Here are 9 point defects in crystals that contain silicon with their change in volume per atom and distance to the site's neighbours. These values come from PET-MAD-S 1.6 calculations run in UPET.

| crystal | crystal structure | defect | change in volume (%) | mean distance to neighbours (Å) |
|---|---|---|---|---|
| LaSi2 | I4_1/amd | Sr-doped, cell of 30 atoms | 0.57 | 3.2377 |
| NiPtSi2 | Pmn2_1 | 12.5% In | 3.97 | 2.6991 |
| HfTi7Si8 | Pm | 6.25% Al | 0.76 | 2.6415 |
| W2MoSi6 | C222 | Ga-doped, cell of 36 atoms | 0.47 | 2.6367 |
| CoNiSi4 | R-3m | 6.25% Sn | 3.68 | 2.6154 |
| SiGe2Sn | Pmn2_1 | In-doped, cell of 32 atoms | -0.15 | 2.6079 |
| AlIr2Si2 | P-3m1 | 25% Cu | -0.13 | 2.5449 |
| Si2GeSn | Pmm2 | 6.25% B, +1.5% biaxial strain in the (001) plane | -1.36 | 2.1599 |
| TaSiC2 | P3m1 | N-doped, cell of 32 atoms | -0.77 | 2.0360 |

The distance to the site's neighbours ranges from 2.0360 Å for N-doped TaSiC2 up to 3.2377 Å for Sr-doped LaSi2. As a rough rule, crystals with a larger change in volume per atom here also tend to have a larger distance to the site's neighbours, though not in every case. For CoNiSi4 with 6.25% Sn and Sr-doped LaSi2, the change in volume per atom is 3.68 % and 0.57 %, and the distance to the site's neighbours is 2.6154 Å and 3.2377 Å. Here the crystal with the larger change in volume per atom has the smaller distance to the site's neighbours, against the tendency.